## Computed formation energy and mean nearest-neighbour distance for crystals of space group P-3m1

The table below lists the formation energy and mean nearest-neighbour distance of 9 crystals of space group P-3m1, all calculated with MACE-MPA-0 in MACE.

| crystal | formation energy (eV/atom) | mean nearest-neighbour distance (Å) |
|---|---|---|
| ScAlN2 | -1.52 | 2.1393 |
| Na2ScInO4 | -2.14 | 2.1494 |
| HfTiN2 | -1.47 | 2.2107 |
| ScBiO3 | -2.37 | 2.2483 |
| Al3CoNi2 | -0.63 | 2.4822 |
| Ti4GaSn | -0.37 | 2.7070 |
| Ba3CaRu2Se9 | -0.94 | 2.7298 |
| NbMo2 | -0.08 | 2.7673 |
| LaCeCu2Sn2 | -0.54 | 2.8707 |

The formation energy ranges from -2.37 eV/atom for ScBiO3 to -0.08 eV/atom for NbMo2. On the whole, the mean nearest-neighbour distance is larger where the formation energy is higher. The trend does not hold for ScAlN2 and ScBiO3. With -1.52 eV/atom, ScAlN2 has the higher formation energy (against -2.37 eV/atom for ScBiO3), but its mean nearest-neighbour distance is smaller: 2.1393 Å against 2.2483 Å.